The following values of minimum direct gaps for 13 crystals of space group P-1 are calculated, not measured. The calculations used LDA as implemented in GPAW. These calculations start from structures that had already been relaxed with r2SCAN+D3(BJ). The mean atomic mass given for each crystal follows from its formula alone.

| crystal | mean atomic mass (u) | minimum direct gap (eV) |
|---|---|---|
| H25C23NO4 | 7 | 1.837 |
| H5C5N3O | 9 | 2.150 |
| H5C9Cl | 10 | 1.134 |
| H6C14SN2OF2 | 11 | 0.264 |
| H5C9SClO | 12 | 1.271 |
| H5SeC9ClO | 14 | 1.141 |
| TeH5C9ClO | 17 | 0.950 |
| C8NCl4 | 19 | 1.117 |
| C4S3Cl4 | 26 | 1.646 |
| H2Se6C7 | 37 | 0.887 |
| Te6H2C7 | 57 | 0.459 |
| NbS2Br2 | 63 | 1.542 |
| Cd3Br4Cl2 | 81 | 2.888 |

The minimum direct gap is largest for Cd3Br4Cl2, at 2.888 eV, and smallest for H6C14SN2OF2, at 0.264 eV. The minimum direct gap and the mean atomic mass do not appear to be related in any consistent way here. Calculations of this kind do not show whether all of these crystals can be made, and some exist only on paper.